Calculated shear modulus, volume per atom and bulk modulus for crystals of the Cu3Au type

For 8 crystals of the Cu3Au type, the shear modulus, volume per atom and bulk modulus given below were obtained from PW91 calculations performed in SIESTA 5.4.2.

| crystal | shear modulus (GPa) | volume per atom (Å³) | bulk modulus (GPa) |
|---|---|---|---|
| YIn3 | 23.71 | 25.20 | 54 |
| LuIn3 | 21.80 | 24.53 | 55 |
| ScIn3 | 20.84 | 23.43 | 56 |
| AgAu3 | 23.05 | 18.21 | 118 |
| Ti3Au | 25.42 | 16.90 | 133 |
| Mn3Si | 52.58 | 11.63 | 177 |
| Ni3Si | 113.92 | 10.78 | 234 |
| TaRu3 | 130.10 | 14.90 | 287 |

With 25.20 Å³, YIn3 shows the largest volume per atom of the crystals listed, whereas Ni3Si shows the smallest volume per atom, 10.78 Å³. Across the table, bulk modulus and volume per atom tend to run in opposite directions: crystals with a higher bulk modulus mostly have a smaller volume per atom. TaRu3 and Mn3Si run counter to this trend. The bulk modulus is 287 GPa for TaRu3 and 177 GPa for Mn3Si, whereas the volume per atom is 14.90 Å³ and 11.63 Å³, so that the volume per atom of TaRu3 is larger despite its higher bulk modulus. The mean volume per atom is 24.39 Å³ among the 3 crystals that contain indium and 14.48 Å³ among the remainder.